The densities of states near the Fermi level of 14 crystals of space group P-6m2 were computed with PBEsol in FLEUR MaX-R8.1. The table collects the results. The mean atomic mass follows directly from the formula and was not calculated.

| crystal | DOS within 0.2 eV of the Fermi level (states/eV per atom) | mean atomic mass (u) |
|---|---|---|
| Ta2AsP | 0.15 | 116.9 |
| MgZn7 | 0.23 | 60.2 |
| Y2TlP3 | 0.28 | 79.2 |
| Al4Ag | 0.37 | 43.2 |
| ZrNbN2 | 0.38 | 53.0 |
| InAu4Bi | 0.39 | 185.3 |
| Al7Ni | 0.39 | 30.9 |
| Pt2SeS | 0.55 | 125.3 |
| LaGaNi4 | 0.61 | 73.9 |
| Cr2SbTe | 0.63 | 88.3 |
| Ni4HgGe | 0.68 | 84.7 |
| BaNi4Si2Pb | 0.70 | 79.4 |
| TiWPS | 0.72 | 73.7 |
| Co3Ge2 | 0.95 | 64.4 |

In this set, the density of states near the Fermi level does not follow the mean atomic mass in any clear way. Y2TlP3 and BaNi4Si2Pb are close in mean atomic mass (79.2 u, 79.4 u) but not in density of states near the Fermi level (0.28 states/eV per atom, 0.70 states/eV per atom).